We calculated the basal-plane product of resistivity and mean free path, transverse speed of sound and elastic constant C33 of 8 crystals of space group P4/mmm that contain carbon with r2SCAN. The runs were done in the unnamed plane-wave code. The table shows the results.

| crystal | basal-plane product of resistivity and mean free path (×10⁻¹⁶ Ω m²) | transverse speed of sound (km/s) | C33 (GPa) |
|---|---|---|---|
| ZrTiC2 | 29.666 | 5.52 | 492.6 |
| ZrHfC2 | 33.055 | 4.37 | 495.4 |
| ZrVC2 | 13.043 | 5.42 | 546.7 |
| HfNbCN | 7.633 | 4.18 | 564.9 |
| TiNbC2 | 9.797 | 5.85 | 645.5 |
| TiNbCN | 7.258 | 5.49 | 656.5 |
| TiTaC2 | 9.471 | 4.84 | 673.5 |
| TiTaCN | 7.163 | 4.49 | 698.3 |

The largest value of the basal-plane product of resistivity and mean free path is 33.055 ×10⁻¹⁶ Ω m², for ZrHfC2. The smallest is 7.163 ×10⁻¹⁶ Ω m², for TiTaCN. The basal-plane product of resistivity and mean free path and the elastic constant C33 tend to move in opposite directions. A larger basal-plane product of resistivity and mean free path mostly goes with a lower elastic constant C33. Compare ZrHfC2 and ZrTiC2. ZrHfC2 has a larger basal-plane product of resistivity and mean free path, 33.055 ×10⁻¹⁶ Ω m² against 29.666 ×10⁻¹⁶ Ω m². Yet its elastic constant C33 is higher, 495.4 GPa against 492.6 GPa. The mean basal-plane product of resistivity and mean free path is 25.255 ×10⁻¹⁶ Ω m² for the crystals that contain zirconium. There are 3 of them. The mean for all other crystals is 8.264 ×10⁻¹⁶ Ω m². The results say nothing about whether each crystal can be made. Some of them exist only on paper.